Crystals that contain indium: band gaps

In the following table, 9 crystals that contain indium are compared by their band gaps. These values come from calculations with GLLB-SC in GPAW. For the relaxation of the crystal structures, PBEsol was used, a different method from the one behind these values. The mean atomic mass does not come from the calculations, since it is fixed by the chemical formula.

```
crystal,structure,band gap (eV),mean atomic mass (u)
AlIn3As4,P-4m2,0.703,83.89
InAlSb2,P3m1,0.996,96.33
GaInN2,C2/m,1.173,53.14
Al3Ga2InAs6,Pm,1.476,65.40
GaInP2,R3m,1.485,61.62
Al3InAs4,Pm,2.149,61.93
YScInN3,Imm2,2.909,48.45
GaInO3,R3c,3.685,46.51
InHO2,Pmn2_1,4.146,36.96
```

Crystals with a larger band gap mostly have a lower mean atomic mass, although this is a tendency and not a strict rule. Al3InAs4 departs from this tendency: its band gap is larger than that of GaInN2 (2.149 eV against 1.173 eV), yet its mean atomic mass is higher (61.93 u against 53.14 u). The largest band gap is found for InHO2 and the smallest for AlIn3As4, with values of 4.146 eV and 0.703 eV. A mean band gap of 1.331 eV is found for the 4 crystals that contain aluminium, while the other crystals have a mean of 2.680 eV.